# Computed values for crystals of space group Cm: minimum direct gaps

For 7 crystals of space group Cm we have calculated the minimum direct gaps with vdW-DF2, using SIESTA 5.4.2, and the results are collected in the following table. The structures used here are not relaxed with the present method but had been relaxed earlier with PBE+D3(BJ). The mean atomic mass needs no calculation of this kind, since the formula determines it.

| crystal | minimum direct gap (eV) | mean atomic mass (u) |
|---|---|---|
| In3Se2S | 0.374 | 89.08 |
| GaInSe2 | 0.374 | 85.62 |
| Sn4Se5S3 | 0.870 | 80.49 |
| GaInSeS | 0.685 | 73.89 |
| MoSeS | 1.256 | 68.99 |
| WMo2S6 | 0.906 | 63.12 |
| AlGa2InS6 | 1.053 | 47.36 |

It is useful to split the table. The 4 crystals that contain indium average 0.621 eV in minimum direct gap, while the others average 1.011 eV. The minimum direct gap tends to run against the mean atomic mass. Crystals whose mean atomic mass is higher mostly show a smaller minimum direct gap, though not in every case. The tendency does not hold for Sn4Se5S3 and GaInSeS. Here the crystal with the higher mean atomic mass, Sn4Se5S3 (80.49 u against 73.89 u), has the larger minimum direct gap: 0.870 eV against 0.685 eV.